# Computed density of states near the Fermi level and transverse speed of sound in crystals that contain niobium

Each of the 10 crystals that contain niobium below was calculated with r2SCAN in VASP, and the table gives the resulting density of states near the Fermi level and transverse speed of sound.

| crystal | structure | DOS within 0.2 eV of the Fermi level (states/eV per atom) | transverse speed of sound (km/s) |
|---|---|---|---|
| ScNbB4 | P6/mmm | 0.2 | 6.8 |
| NbB2 | P6/mmm | 0.3 | 5.5 |
| NbMoC2 | P4/mmm | 0.5 | 4.9 |
| NbAl6W | Cmmm | 0.4 | 4.2 |
| BaCaNb2O6 | Fm-3m | 0.3 | 3.9 |
| BaNbPO2 | P4/mmm | 0.2 | 3.7 |
| NbW4Mo | C2/m | 0.4 | 3.0 |
| NbMo | CsCl type | 0.6 | 2.9 |
| NbRh | P4/mmm | 0.8 | 2.8 |
| NbW | Fd-3m | 0.7 | 2.3 |

Sorting by density of states near the Fermi level roughly sorts by transverse speed of sound as well, but in the opposite direction. This does not hold for NbMoC2 against BaNbPO2. With 0.5 states/eV per atom its density of states near the Fermi level is higher than the 0.2 states/eV per atom of BaNbPO2, but its transverse speed of sound is higher: 4.9 km/s compared with 3.7 km/s.